Mean nearest-neighbour distance, surface energy and work function calculated for films with (11-20) faces that contain oxygen

Using the unnamed code with PBEsol, we computed the mean nearest-neighbour distance, surface energy and work function of 14 films with (11-20) faces that contain oxygen, and the table reports the results.

| crystal | crystal structure | film | mean nearest-neighbour distance (Å) | surface energy (J/m²) | work function (eV) |
|---|---|---|---|---|---|
| ZrHfCO(11-20) | R3m | 8.1 Å | 2.18 | 2.86 | 3.34 |
| NaCoO2(11-20) | R-3m | 7.2 Å | 1.97 | 1.80 | 3.29 |
| W2CO(11-20) | P3m1 | 4.4 Å | 1.97 | 1.71 | 3.62 |
| LiTiO2(11-20) | R-3m | 7.2 Å | 1.95 | 1.66 | 2.54 |
| CoAgO2(11-20) | P6_3/mmc | 4.3 Å | 1.88 | 1.60 | 4.63 |
| LiFeO2(11-20) | R-3m | 8.4 Å | 1.91 | 1.33 | 4.31 |
| LaCoO3(11-20) | R-3c | 10.8 Å | 1.97 | 1.26 | 4.89 |
| NaMoO2(11-20) | R-3m | 8.5 Å | 2.10 | 1.26 | 2.41 |
| LiNiSO(11-20) | P3m1 | 7.5 Å | 1.93 | 1.14 | 3.55 |
| MgZnCuO3(11-20) | P3m1 | 4.8 Å | 1.87 | 1.08 | 4.91 |
| CaRu2O6(11-20) | P-31m | 7.8 Å | 1.90 | 0.96 | 5.05 |
| RuO3(11-20) | P6_322 | 11.8 Å | 1.82 | 0.76 | 6.60 |
| BiFeO3(11-20) | R3c | 5.5 Å | 1.93 | 0.70 | 4.00 |
| BaRu2O6(11-20) | P-31m | 10.6 Å | 1.95 | 0.68 | 4.99 |

A larger work function is mostly accompanied by a smaller mean nearest-neighbour distance in this set, though not in every case. LaCoO3(11-20) runs against this trend. Its work function is larger than that of LiNiSO(11-20) (4.89 eV against 3.55 eV), yet its mean nearest-neighbour distance is larger (1.97 Å against 1.93 Å). A further exception is found for BaRu2O6(11-20) and LiFeO2(11-20): BaRu2O6(11-20) has the larger work function (4.99 eV against 4.31 eV), yet its mean nearest-neighbour distance of 1.95 Å is larger than the value of 1.91 Å for LiFeO2(11-20). Averaged over the 3 crystals that contain ruthenium, the work function is 5.55 eV. For the remaining crystals, the average is 3.77 eV. Among these crystals, RuO3(11-20) has the largest work function, 6.60 eV, and NaMoO2(11-20) the smallest, 2.41 eV.